This table covers 16 point defects in crystals that contain platinum. For each of them it gives the defect formation energy and outward shift of the neighbours. The values come from MACE-MPA-0 calculations run in MACE.

| crystal | crystal structure | defect | defect formation energy (eV) | mean outward shift of neighbours (Å) |
|---|---|---|---|---|
| CaPtO3 | Cmcm | Pt vacancy, cell of 29 atoms | 3.185 | 0.16 |
| PtSnTe4 | P2/m | Te vacancy (next to 1 Pt and 2 Sn), cell of 23 atoms | 0.772 | 0.03 |
| Al5Co4Pt | P4/mmm | Al vacancy (site 1 of 3), cell of 39 atoms | 3.186 | -0.04 |
| BaPtP | P2_13 | P vacancy, cell of 23 atoms | 2.577 | 0.40 |
| Ti2Ga2PtRh | P-6m2 | Ti vacancy, cell of 35 atoms | 2.068 | -0.04 |
| NbPt8 | I4/mmm | Pt vacancy (next to 1 Nb and 11 Pt), cell of 26 atoms | 1.506 | -0.05 |
| NiPt3Si4 | I4mm | Pt vacancy (10-fold site), cell of 31 atoms | 2.058 | -0.08 |
| Pt6WMo2 | C2/m | Pt vacancy (next to 5 Mo and 7 Pt), cell of 26 atoms | 2.229 | -0.04 |
| Pt2SiGe | P4mm | Ge-on-Pt antisite (next to 4 Ge and 2 Si), cell of 32 atoms | 2.369 | 0.08 |
| Pt | fcc | Pt vacancy, cell of 26 atoms | 0.849 | -0.06 |
| Al2Pt | antifluorite | Al vacancy, cell of 47 atoms | 2.193 | -0.14 |
| GaCu6Pt | P4/mmm | Cu vacancy (next to 8 Cu and 4 Ga), cell of 31 atoms | 0.622 | -0.02 |
| NiPtSi | I-4m2 | Si-on-Ni antisite, cell of 24 atoms | 1.649 | 0.07 |
| Pt3Pb | Cu3Au type | Pt vacancy, cell of 31 atoms | 0.212 | -0.04 |
| PtRuO4 | Cmmm | O vacancy (next to 1 Pt and 2 Ru), cell of 23 atoms | 2.755 | -0.12 |
| FeNi2Pt | Cmmm | Pt vacancy, cell of 31 atoms | 2.018 | -0.06 |

Sorted by outward shift of the neighbours, the table starts with the Al vacancy in Al2Pt at -0.14 Å. It ends with the P vacancy in BaPtP at 0.40 Å. The outward shift of the neighbours and the defect formation energy show no clear relation in this table.